Below are Young's modulus and lattice parameter a for 9 crystals of space group P3m1 that contain nitrogen. All values come from PET-OMAD-S calculations run in UPET.

| crystal | Young's modulus (GPa) | a (Å) |
|---|---|---|
| TiVMoN3 | 339.4 | 2.9098 |
| Zr3Hf2TiN6 | 356.4 | 3.1656 |
| Sc2TaNbN4 | 412.5 | 3.0491 |
| ZrHfCN | 198.3 | 3.1893 |
| AlIn2N3 | 159.6 | 3.3909 |
| AlWN2 | 249.5 | 2.9757 |
| GaInAs2N4 | 43.8 | 3.5652 |
| AlGa2N3 | 262.8 | 3.1534 |
| Y3AlN4 | 69.7 | 3.7353 |

A higher Young's modulus tends to come with a smaller lattice parameter a. The trend does not always hold. Zr3Hf2TiN6 has a higher Young's modulus than AlWN2 (356.4 GPa against 249.5 GPa), yet its lattice parameter a is larger: 3.1656 Å compared with 2.9757 Å. No crystal in the table exceeds the lattice parameter a of Y3AlN4, 3.7353 Å, and none falls below that of TiVMoN3, 2.9098 Å.